Comparison of point defects in crystals that contain molybdenum by maximum shift of a host atom, density of states near the Fermi level and defect formation energy

The table lists maximum shift of a host atom, density of states near the Fermi level and defect formation energy for 8 point defects in crystals that contain molybdenum, calculated with r2SCAN in the unnamed code.

\begin{tabular}{lrrrrr}
\hline
crystal & crystal structure & defect & max. shift of a host atom (Å) & DOS within 0.4 eV of the Fermi level (states/eV per atom) & defect formation energy (eV) \\
\hline
W3Mo2N5 & Cm & Mo vacancy (site 1 of 2), cell of 29 atoms & 0.120 & 0.43 & -1.65 \\
Zr2NbMoN4 & Pmm2 & Zr-on-Nb antisite, cell of 32 atoms & 0.042 & 0.37 & -1.25 \\
Ta2WMoP4 & Amm2 & P vacancy (next to 1 Mo, 4 Ta and 1 W), cell of 23 atoms & 0.069 & 0.43 & 3.94 \\
W3Mo & Cmmm & C interstitial, cell of 37 atoms & 0.358 & 0.49 & 1.73 \\
Al2WMo5 & P-4m2 & Mo-on-Al antisite, cell of 32 atoms & 0.022 & 0.50 & 1.91 \\
NbAl10Mo & R-3 & Mo-on-Al antisite (next to 9 Al and 3 Nb), cell of 48 atoms & 0.057 & 0.25 & 0.22 \\
Pd4Mo & R-3m & Pd-on-Mo antisite, cell of 35 atoms & 0.071 & 1.07 & -0.64 \\
MoSiGe & I4mm & C interstitial, cell of 28 atoms & 0.197 & 0.19 & 4.15 \\
\hline
\end{tabular}

Of all entries, the Mo vacancy in W3Mo2N5 shows the lowest defect formation energy, -1.65 eV, and the C interstitial in MoSiGe the highest defect formation energy, 4.15 eV. In this set, defect formation energies do not follow densities of states near the Fermi level in any clear way. The defect energies use the pure elements as the source and sink of atoms. The defects themselves are neutral.